None of the values in this table are measured. The density, mean nearest-neighbour distance and band gap of these 6 crystals that contain aluminium come from LDA calculations carried out in SIESTA. One column is not a result of the calculations at all: the mean atomic mass is given by the formula. A known tendency of LDA is slightly too small volumes, and with them slightly too high densities.

```json
[
  {"crystal": "MgAl2O4", "structure": "R3m", "density (g/cm³)": 3.659, "mean nearest-neighbour distance (Å)": 1.85, "mean atomic mass (u)": 20.32, "band gap (eV)": 4.741},
  {"crystal": "Al6CoNiCu4", "structure": "P2/m", "density (g/cm³)": 5.862, "mean nearest-neighbour distance (Å)": 2.44, "mean atomic mass (u)": 44.48, "band gap (eV)": 0.000},
  {"crystal": "AlIn3AsP3", "structure": "R3m", "density (g/cm³)": 4.571, "mean nearest-neighbour distance (Å)": 2.49, "mean atomic mass (u)": 67.41, "band gap (eV)": 0.674},
  {"crystal": "Al4NiCuIr2", "structure": "Cmmm", "density (g/cm³)": 10.168, "mean nearest-neighbour distance (Å)": 2.51, "mean atomic mass (u)": 76.83, "band gap (eV)": 0.000},
  {"crystal": "AlIn3As4", "structure": "P-43m", "density (g/cm³)": 5.312, "mean nearest-neighbour distance (Å)": 2.52, "mean atomic mass (u)": 83.89, "band gap (eV)": 0.338},
  {"crystal": "Al3PtRhIr", "structure": "P4mm", "density (g/cm³)": 11.774, "mean nearest-neighbour distance (Å)": 2.58, "mean atomic mass (u)": 95.19, "band gap (eV)": 0.000}
]
```

In most cases, going to a crystal with a higher density brings a smaller band gap.